# Computed band gaps of selected crystals that contain carbon

We calculated the band gaps of 17 crystals that contain carbon with PBE0@PBE, using GPAW 26.7.0. The results are collected in the table. The calculations used structures that had first been relaxed with r2SCAN. Mind that the mean atomic mass is not calculated here. It is fixed by the chemical formula.

| crystal | band gap (eV) | mean atomic mass (u) |
|---|---|---|
| SnC (zinc blende) | 2.07 | 65.4 |
| Si6GeC5 (P31m) | 2.93 | 25.1 |
| CO2 (C222_1) | 10.14 | 14.7 |
| NaBC (P6_3/mmc) | 2.44 | 15.3 |
| Ca4CBr4 (I4/mmm) | 1.64 | 54.7 |
| CaC2 (C2/c) | 4.03 | 21.4 |
| SiC (wurtzite) | 3.81 | 20.0 |
| SnH5CI3N2 (Amm2) | 2.01 | 45.4 |
| Si7SnC8 (Cm) | 3.19 | 25.7 |
| Si7C (I-42m) | 1.57 | 26.1 |
| SiC (zinc blende) | 2.87 | 20.0 |
| Si3CO8 (P1) | 8.56 | 18.7 |
| CaC2 (I4/mmm) | 3.34 | 21.4 |
| Si2GeC (I-42d) | 1.74 | 35.2 |
| CaAl2C2 (P-3m1) | 2.35 | 23.6 |
| Rb2CO3 (P6_3/mcm) | 6.46 | 38.5 |
| CaAs2C (R-3m) | 1.74 | 50.5 |

On the whole, a larger band gap goes together with a lower mean atomic mass in this table. Compare Rb2CO3 with NaBC. The band gap of Rb2CO3 is larger (6.46 eV against 2.44 eV), while its mean atomic mass is higher (38.5 u against 15.3 u), contrary to the tendency. No crystal in the table exceeds the band gap of CO2, which is 10.14 eV, and none falls below that of Si7C, which is 1.57 eV. The mean band gap is 8.39 eV for the 3 crystals that contain oxygen and 2.55 eV for all others.